**Band gaps for a set of crystals that contain lutetium**

The band gaps of 10 crystals that contain lutetium were calculated with VASP at the r2SCANh level and are collected in the table. The crystal structures had been relaxed beforehand with PBE. The mean atomic mass column is derived from the formula and is not a result of the runs.

| crystal | mean atomic mass (u) | band gap (eV) |
|---|---|---|
| NaLuBiI (P4/mmm) | 133.5 | 0.606 |
| LuInO3 (R32) | 67.6 | 3.672 |
| La2LuYO6 (Pm) | 63.8 | 5.251 |
| LuYO3 (R32) | 62.4 | 5.704 |
| La2LuScO6 (Pm) | 59.4 | 4.700 |
| LuGaO3 (R32) | 58.5 | 4.326 |
| LuScO3 (R32) | 53.6 | 5.857 |
| LuYAl2O6 (P-3m1) | 41.4 | 4.998 |
| LuScSiGeO7 (P1) | 39.3 | 6.039 |
| LuScSi2O7 (C2) | 35.3 | 6.272 |

- In most cases a crystal with a larger band gap has a lower mean atomic mass.
- Compare La2LuYO6 and LuGaO3: 5.251 eV against 4.326 eV for the band gap, but 63.8 u against 58.5 u for the mean atomic mass, so the mean atomic mass of La2LuYO6 is higher despite its larger band gap.
- The band gap ranges from 0.606 eV for NaLuBiI to 6.272 eV for LuScSi2O7.
- Of the crystals listed, 4 contain scandium. Their mean band gap is 5.717 eV, compared with 4.093 eV for the rest.